The following table gives distance to the site's neighbours, substitution energy and change in volume per atom for each of 14 point defects in crystals that contain selenium, as calculated at the SevenNet-0 level in SevenNet 0.13.0.

| crystal | crystal structure | defect | mean distance to neighbours (Å) | substitution energy (eV) | change in volume (%) |
|---|---|---|---|---|---|
| ScBSe3 | I-4m2 | Si-doped, −1.5% biaxial strain in the (001) plane, cell of 25 atoms | 2.3823 | -1.18 | 1.995 |
| Cu2ZnSnSe4 | I-4 | Re-doped, cell of 40 atoms | 2.4042 | 1.60 | -1.269 |
| Al2Se3 | R3 | P-doped, cell of 40 atoms | 2.4404 | 0.71 | -0.842 |
| MgCd2Se3 | Cmc2_1 | Cu-doped, cell of 24 atoms | 2.4593 | 2.43 | -1.536 |
| GaAgSe2 | I-42d | S-doped, cell of 32 atoms | 2.4671 | -0.07 | -0.961 |
| Zn3CdSeS3 | P3m1 | Mg-doped, +3% biaxial strain in the (0001) plane, cell of 32 atoms | 2.4740 | -1.27 | 0.425 |
| Mg4Te3Se | P-4m2 | P-doped, cell of 32 atoms | 2.5020 | 1.77 | -0.040 |
| Mo3Se4 | R-3 | W-doped, cell of 28 atoms | 2.6728 | 0.43 | -0.092 |
| Cd4TeSe2S | P3m1 | Hg-doped, cell of 32 atoms | 2.6896 | 0.92 | 0.233 |
| ZnCdTeSe | R3m | In-doped, cell of 28 atoms | 2.7393 | 0.13 | 0.246 |
| NaCrSe2 | R-3m | Mg-doped, cell of 28 atoms | 2.8368 | 0.20 | -1.814 |
| SnSe | rock salt | Li-doped, cell of 32 atoms | 2.9280 | -1.31 | -1.992 |
| InCuSe2 | I-42d | Cl-doped, cell of 32 atoms | 2.9374 | -0.11 | 1.377 |
| Pb3SeS2 | P-1 | As-doped, cell of 36 atoms | 3.0268 | 1.17 | 0.518 |

Of all entries, Si-doped ScBSe3 shows the smallest distance to the site's neighbours, 2.3823 Å, and As-doped Pb3SeS2 the largest, 3.0268 Å. The distance to the site's neighbours does not follow the substitution energy in any evident way for this set of crystals.